This table collects the calculated net spin moment per atom and volume per atom of 12 crystals of space group P6/mmm. The unnamed code serves for all calculations, which use PBEsol.

```
crystal,net moment per atom (μB),volume per atom (Å³)
LaPrZn6Si4,0.188,17.27
CrB2,0.222,7.39
HfFe6Ge6,0.593,12.94
CeYNi6B4,0.061,10.99
GdCu5,1.204,14.40
FeSn,0.843,17.11
TbYAl4,1.004,20.43
RuSn,0.210,19.29
MgGa6Co6,0.246,12.82
YMn6Sn6,0.954,16.97
ZrMn6Sn6,0.981,16.65
LaCo5,1.138,13.81
```

No systematic connection between volume per atom and net spin moment per atom appears in these data. The largest volume per atom belongs to TbYAl4 (20.43 Å³) and the smallest volume per atom to CrB2 (7.39 Å³).